Films with (110) faces compared by band gap and ionisation energy

We calculated the band gap and ionisation energy of 14 films with (110) faces with LAK, using VASP, and list them in the table. All structures had been relaxed with r2SCAN before the properties were calculated with a different method.

| crystal | crystal structure | film | band gap (eV) | ionisation energy (eV) |
|---|---|---|---|---|
| GaP(110) | zinc blende | 5.8 Å | 0.939 | 5.8 |
| CaC2(110) | I4/mmm | 16.2 Å | 1.937 | 5.2 |
| GaAs(110) | zinc blende | 10.1 Å | 1.283 | 5.2 |
| InSb(110) | zinc blende | 13.8 Å | 0.879 | 4.7 |
| ZnTe(110) | zinc blende | 8.6 Å | 2.390 | 5.4 |
| Nb2O5(110) | C2/m | 11.0 Å | 2.849 | 7.0 |
| AlN(110) | zinc blende | 6.2 Å | 3.011 | 5.9 |
| SnSeS(110) | Imma | 8.0 Å | 1.197 | 6.1 |
| RbNaF2(110) | P4/mmm | 13.2 Å | 5.223 | 6.0 |
| TiCoBi(110) | half-Heusler | 10.5 Å | 0.384 | 4.2 |
| Ba2YNbO6(110) | Fm-3m | 9.0 Å | 2.496 | 5.6 |
| TiO2(110) | I4_1/amd | 5.3 Å | 3.358 | 7.6 |
| Li4HN(110) | I4_1/a | 5.1 Å | 1.743 | 3.4 |
| ZnS(110) | zinc blende | 3.9 Å | 3.416 | 6.4 |

Crystals with a larger band gap tend to have a higher ionisation energy as well. ZnTe(110) and SnSeS(110) provide a counterexample. The band gap of ZnTe(110) is larger (2.390 eV against 1.197 eV), but the ionisation energy of ZnTe(110) is lower (5.4 eV against 6.1 eV).